### Table of mean nearest-neighbour distance, band gap and density for crystals of space group P6_222

This entry records mean nearest-neighbour distance, band gap and density of 8 crystals of space group P6_222. The values were calculated with r2SCAN+D3(BJ), using the unnamed plane-wave code. Mean atomic masses were taken from the formulas and were not a result of the calculations.

| crystal | mean nearest-neighbour distance (Å) | band gap (eV) | mean atomic mass (u) | density (g/cm³) |
|---|---|---|---|---|
| MoSi2 | 2.5430 | 0.15 | 51 | 6.43 |
| ZnSe | 2.4794 | 1.32 | 72 | 5.92 |
| VSi2 | 2.4586 | 0.00 | 36 | 4.84 |
| ZnS | 2.3607 | 2.24 | 49 | 4.64 |
| SnO2 | 1.9231 | 2.65 | 50 | 3.70 |
| GeO2 | 1.7264 | 4.08 | 35 | 3.57 |
| CO2 | 1.3826 | 7.12 | 15 | 3.05 |
| SiO2 | 1.6063 | 6.31 | 20 | 2.45 |

Where the mean nearest-neighbour distance was larger, the density was mostly higher too. Against this tendency, SiO2 had a larger mean nearest-neighbour distance than CO2 (1.6063 Å and 1.3826 Å) but a lower density (2.45 g/cm³ and 3.05 g/cm³). In density, the table spanned 2.45 g/cm³ (SiO2) to 6.43 g/cm³ (MoSi2). The 4 crystals that contain oxygen had a mean density of 3.19 g/cm³, the others one of 5.46 g/cm³.